For 6 point defects in crystals that contain zirconium, the maximum atomic spin moment and gap between filled and empty levels were calculated with PBE using CP2K. The results are collected in the following table. The crystal structures had been relaxed with LDA beforehand.

| crystal | crystal structure | defect | max. spin moment of an atom (μB) | gap between filled and empty levels (eV) |
|---|---|---|---|---|
| ZrO2 | P2_1/c | La-doped, cell of 24 atoms | 0.162 | 0.0 |
| Ba2ZrTiO6 | P4mm | O vacancy (next to 2 Zr), cell of 39 atoms | 0.000 | 0.0 |
| ZrGeO4 | F222 | N-doped, +1.5% biaxial strain in the (110) plane, cell of 30 atoms | 0.697 | 0.3 |
| ZrSiGe2O8 | C2/m | Bi-doped, cell of 48 atoms | 0.429 | 0.2 |
| ZrHf3O8 | Pmm2 | V-doped, cell of 24 atoms | 1.037 | 0.3 |
| ZrHfO4 | P-4m2 | Hf vacancy, +2.4% biaxial strain in the (001) plane, cell of 47 atoms | 0.677 | 0.3 |

The gap between filled and empty levels and the maximum atomic spin moment show a broad tendency to go together. Crystals with a larger gap between filled and empty levels mostly also have a larger maximum atomic spin moment. The maximum atomic spin moment ranges from 0.000 μB for the O vacancy in Ba2ZrTiO6 to 1.037 μB for V-doped ZrHf3O8.